Table of mean nearest-neighbour distance, formation energy and density for crystals of space group P2/m that contain molybdenum

Listed are 9 crystals of space group P2/m that contain molybdenum with their mean nearest-neighbour distance, formation energy and density, each calculated with PBE in the unnamed plane-wave code.

```
crystal,mean nearest-neighbour distance (Å),formation energy (eV/atom),density (g/cm³)
ReMoO6,1.8848,-1.7570,5.24
NbMo3O8,2.0183,-1.9311,5.98
TiCrMo2N4,2.0989,-0.5972,7.46
WMoN,2.1537,-0.1667,13.38
ZrHfMo2O8,2.1598,-2.4797,7.69
WMo3N4,2.1751,-0.3422,10.85
TiNi2MoSi4,2.4145,-0.4035,5.79
Ti2TaNbMo4,2.7224,-0.0736,9.52
NbMo5,2.7251,-0.0531,9.83
```

The mean nearest-neighbour distance of NbMo5, 2.7251 Å, is the largest in the table, and that of ReMoO6, 1.8848 Å, is the smallest. As a tendency, crystals whose mean nearest-neighbour distance is larger also have a higher formation energy. An exception is ZrHfMo2O8: its mean nearest-neighbour distance is larger than that of ReMoO6 (2.1598 Å against 1.8848 Å), yet its formation energy is lower (-2.4797 eV/atom against -1.7570 eV/atom). Nearly equal in mean nearest-neighbour distance (2.1537 Å and 2.1598 Å), WMoN and ZrHfMo2O8 differ clearly in formation energy (-0.1667 eV/atom and -2.4797 eV/atom).